**The heat capacity at 300 K and formation energy of crystals of the CsCl type from calculation**

We calculated the heat capacity at 300 K and formation energy of 17 crystals of the CsCl type with PET-OMAD-S, using UPET 0.3.1, and collected the results in the table below.

| crystal | isobaric heat capacity at 300 K (J/(K·mol of atoms)) | formation energy (eV/atom) |
|---|---|---|
| NbW | 23.8 | −0.0194 |
| MgTl | 25.5 | −0.0862 |
| NbMo | 23.6 | −0.1085 |
| VMo | 23.1 | −0.1295 |
| TaMo | 24.0 | −0.1710 |
| ZnAu | 26.0 | −0.2319 |
| MgAg | 24.7 | −0.2433 |
| GaRu | 24.0 | −0.3056 |
| InRh | 24.6 | −0.4346 |
| LuHg | 25.5 | −0.5716 |
| BePd | 21.7 | −0.6310 |
| ZrRu | 23.7 | −0.6457 |
| YIr | 24.4 | −0.7562 |
| HfRu | 24.0 | −0.7764 |
| YAu | 25.2 | −0.8641 |
| AlIr | 22.7 | −0.9227 |
| CsCl | 27.2 | −1.9972 |

We found no systematic connection between the heat capacity at 300 K and the formation energy here. Among these crystals, the heat capacity at 300 K was highest for CsCl, with 27.2 J/(K·mol of atoms), and lowest for BePd, with 21.7 J/(K·mol of atoms).